### Films with (100) faces: surface energy and mean nearest-neighbour distance

The table that follows gathers 8 films with (100) faces together with their surface energy and mean nearest-neighbour distance. The values are not measured but calculated, with PET-MAD-S 1.6 as implemented in UPET 0.3.1.

| crystal | crystal structure | film | surface energy (J/m²) | mean nearest-neighbour distance (Å) |
|---|---|---|---|---|
| GaIn3Te4(100) | I-42m | 8.3 Å | 0.2 | 2.86 |
| Cd2TeSe(100) | Pmn2_1 | 8.9 Å | 0.3 | 2.66 |
| Ga5Mo2(100) | P4/mbm | 9.1 Å | 1.6 | 2.59 |
| ThCu2Si2(100) | I4/mmm | 4.1 Å | 1.7 | 2.50 |
| GaAlAs2(100) | Pmn2_1 | 6.1 Å | 0.8 | 2.44 |
| CsLaCdN2(100) | Cmc2_1 | 3.7 Å | 0.5 | 2.25 |
| ZrTa5C6(100) | C2/m | 4.8 Å | 4.0 | 2.18 |
| Sc4InN5(100) | C2/m | 9.2 Å | 3.5 | 2.09 |

The surface energy ranges from 0.2 J/m² for GaIn3Te4(100) to 4.0 J/m² for ZrTa5C6(100). By and large, mean nearest-neighbour distance and surface energy run against each other in this table. I note an exception in Ga5Mo2(100) and CsLaCdN2(100). Although Ga5Mo2(100) has a larger mean nearest-neighbour distance (2.59 Å) than CsLaCdN2(100) (2.25 Å), its surface energy of 1.6 J/m² is higher than the 0.5 J/m² found for CsLaCdN2(100).